Values of density and band gap calculated for crystals of space group P1

The table lists the calculated density and band gap of 9 crystals of space group P1. All values were obtained with PBE in the unnamed plane-wave code.

| crystal | density (g/cm³) | band gap (eV) |
|---|---|---|
| HfO2 | 10.22 | 4.67 |
| C | 3.50 | 3.69 |
| ScAl3N4 | 3.27 | 3.53 |
| YAl3N4 | 3.85 | 2.81 |
| Sc3In5N4O4 | 5.36 | 1.24 |
| CdS5 | 2.38 | 0.93 |
| Cs | 1.88 | 0.00 |
| Ti7Al5Re8 | 10.64 | 0.00 |
| Ni8Si7 | 6.16 | 0.00 |

The density does not follow the band gap in any clear way for these crystals.

Band gaps from PBE tend to be smaller than measured band gaps.